## Calculated maximum shift of a host atom, outward shift of the neighbours and density of states near the Fermi level of point defects in crystals that contain nitrogen

Calculations with r2SCAN in VASP supply the maximum shift of a host atom, outward shift of the neighbours and density of states near the Fermi level of 15 point defects in crystals that contain nitrogen, and these values make up the table below.

```
crystal,crystal structure,defect,max. shift of a host atom (Å),mean outward shift of neighbours (Å),DOS within 0.4 eV of the Fermi level (states/eV per atom)
Ti3CN2,I4/mmm,"C vacancy, cell of 29 atoms",0.146,0.1,0.38
TiW2CN2,P-6m2,"W-on-Ti antisite, cell of 24 atoms",0.021,0.0,0.14
TaVN2,P-6,"V vacancy (site 2 of 3), cell of 35 atoms",0.092,0.1,0.27
Ba3LiN,P6_3/mmc,"N vacancy, cell of 29 atoms",0.240,0.2,0.87
Zr3HfCN3,R3m,"Hf-on-Zr antisite (site 3 of 3), cell of 32 atoms",0.031,0.0,0.26
ZrHf3C2N2,P4mm,"Hf vacancy (site 3 of 3), cell of 31 atoms",0.131,0.1,0.16
HfTiCN,R3m,"C-on-N antisite, cell of 28 atoms",0.022,0.0,0.27
TaNbN2,P-3m1,"N vacancy, cell of 35 atoms",0.049,0.0,0.36
W2MoN3,R32,"W vacancy, cell of 23 atoms",0.079,0.1,0.42
Hf4CN3,Cmmm,"N vacancy (site 1 of 2), cell of 31 atoms",0.028,0.0,0.25
ZrTiCN,R3m,"Ti vacancy, cell of 27 atoms",0.152,0.1,0.20
Zr2HfTiN4,P4/mmm,"Hf vacancy, cell of 31 atoms",0.095,0.1,0.36
HfTaNb2N4,P3m1,"Ta-on-Nb antisite (site 1 of 2), cell of 32 atoms",0.017,0.0,0.23
Ti3CrN4,P4/mmm,"Cr-on-Ti antisite (site 2 of 2), cell of 32 atoms",0.026,0.0,0.41
Ti7WN8,P-3m1,"Ti vacancy (site 1 of 3), cell of 31 atoms",0.240,0.1,0.46
```

A larger maximum shift of a host atom is generally accompanied by a larger outward shift of the neighbours in this table.